Defect formation energy and density of states near the Fermi level for a set of point defects in crystals that contain bismuth

This table holds 13 point defects in crystals that contain bismuth. For each one it gives the defect formation energy and density of states near the Fermi level, as calculated with PBEsol in VASP.

```
crystal     crystal structure                                                                      defect  defect formation energy (eV)  DOS within 0.4 eV of the Fermi level (states/eV per atom)
AlGaBi2                  P3m1                                         Bi-on-Ga antisite, cell of 36 atoms                          0.88                                                       0.14
In2Ni6BiSb               Pmm2            Ni vacancy (next to 2 Bi, 3 In, 5 Ni and 1 Sb), cell of 29 atoms                          0.59                                                       0.61
PdBi                NiAs type                                         Pd-on-Bi antisite, cell of 32 atoms                          0.82                                                       0.52
SnBi                     Imm2       Bi vacancy, +2.4% biaxial strain in the (100) plane, cell of 31 atoms                          0.77                                                       0.54
In7Bi                   P-6m2                                  In vacancy (site 2 of 3), cell of 23 atoms                          0.40                                                       0.52
AuBiTe4                  P2/m                                  Te vacancy (3-fold site), cell of 23 atoms                          0.86                                                       0.42
Ba2BiSb2                 Immm                                                Sb vacancy, cell of 24 atoms                          1.01                                                       0.31
InBiSbAs                  R3m                                         Bi-on-As antisite, cell of 28 atoms                         −0.04                                                       0.54
Cu2SnBi                 P-6m2                                         Bi-on-Cu antisite, cell of 32 atoms                          1.46                                                       0.34
AlPd6BBi                  P-6                                  Pd vacancy (8-fold site), cell of 26 atoms                          0.97                                                       0.36
Y2BiO2                 I4/mmm  C interstitial, −0.75% biaxial strain in the (001) plane, cell of 26 atoms                          3.70                                                       0.24
NaBi                   P4/mmm                                           Bi interstitial, cell of 33 atoms                          1.99                                                       0.39
Pt4Bi7Sb                   R3                           Pt-on-Bi antisite (site 3 of 3), cell of 24 atoms                          1.66                                                       0.43
```

The density of states near the Fermi level ranges from 0.14 states/eV per atom for the Bi-on-Ga antisite in AlGaBi2 to 0.61 states/eV per atom for the Ni vacancy in In2Ni6BiSb. Crystals with a higher density of states near the Fermi level mostly have a lower defect formation energy. There are exceptions. Among the departures from this tendency is the Bi interstitial in NaBi. Its density of states near the Fermi level of 0.39 states/eV per atom exceeds the 0.14 states/eV per atom of the Bi-on-Ga antisite in AlGaBi2, whereas its defect formation energy (1.99 eV) is higher than the 0.88 eV found for the Bi-on-Ga antisite in AlGaBi2. Split the table in two. The 3 crystals that contain indium have a mean density of states near the Fermi level of 0.56 states/eV per atom. The remaining ones average 0.37 states/eV per atom.

We treat the defects as neutral. Atoms are exchanged with the pure elements in the energies given.